Crystals that contain arsenic: density, bulk modulus and Debye temperature

I calculated the density, bulk modulus and Debye temperature of 17 crystals that contain arsenic with PBEsol, using VASP, and the values are collected in the table below. I added the mean atomic mass for comparison, but it comes straight from the formula rather than from the calculations.

| crystal | mean atomic mass (u) | density (g/cm³) | bulk modulus (GPa) | elastic Debye temperature (K) |
|---|---|---|---|---|
| Mg6AsP3 (R-3m) | 31.4 | 2.38 | 57.99 | 470 |
| MgSiAsP (I2_12_12_1) | 39.6 | 2.99 | 68.55 | 372 |
| Sc4AsP3 (Pm-3m) | 43.5 | 3.89 | 101.01 | 505 |
| Al4As3P (Pm-3m) | 45.5 | 4.29 | 93.31 | 351 |
| Li4MgZn3As4 (P-43m) | 45.7 | 4.31 | 57.07 | 393 |
| K4Mg4SbAs3 (I4mm) | 50.0 | 3.00 | 27.08 | 265 |
| Al6SbAs4P (C222) | 51.2 | 3.63 | 70.57 | 375 |
| Al4SbAs2P (Pmm2) | 51.3 | 3.59 | 69.90 | 371 |
| Al5InAs6 (Pmm2) | 58.3 | 4.08 | 70.40 | 348 |
| BaCa2AsP (P4mm) | 64.7 | 3.04 | 29.58 | 175 |
| SrCaFe4As4 (Cmmm) | 65.1 | 6.56 | 90.07 | 391 |
| AlIn2AsP2 (Cm) | 65.6 | 4.45 | 68.84 | 317 |
| Al3GaSb3As (Amm2) | 73.9 | 4.44 | 55.69 | 283 |
| Ga2In2SbAsP2 (Pm) | 78.5 | 5.14 | 62.11 | 284 |
| AlIn3SbAs3 (R3m) | 89.7 | 5.26 | 53.30 | 236 |
| Ni2BiAs (P-6m2) | 100.3 | 10.15 | 125.32 | 244 |
| In3Sb2As (Imm2) | 110.5 | 5.66 | 46.44 | 207 |

Of all the crystals here, Sc4AsP3 has the highest Debye temperature, 505 K, and BaCa2AsP the lowest Debye temperature, 175 K. I see a general trend: a higher Debye temperature usually comes with a lower mean atomic mass. One case that goes against this is SrCaFe4As4 and K4Mg4SbAs3: SrCaFe4As4 has the higher Debye temperature of the two (391 K against 265 K), yet its mean atomic mass of 65.1 u is higher than the 50.0 u of K4Mg4SbAs3. The same happens with Ga2In2SbAsP2 and BaCa2AsP. The Debye temperature is 284 K for Ga2In2SbAsP2 and 175 K for BaCa2AsP, so the Debye temperature of Ga2In2SbAsP2 is higher, and still the mean atomic mass of Ga2In2SbAsP2 (78.5 u) is higher than that of BaCa2AsP (64.7 u).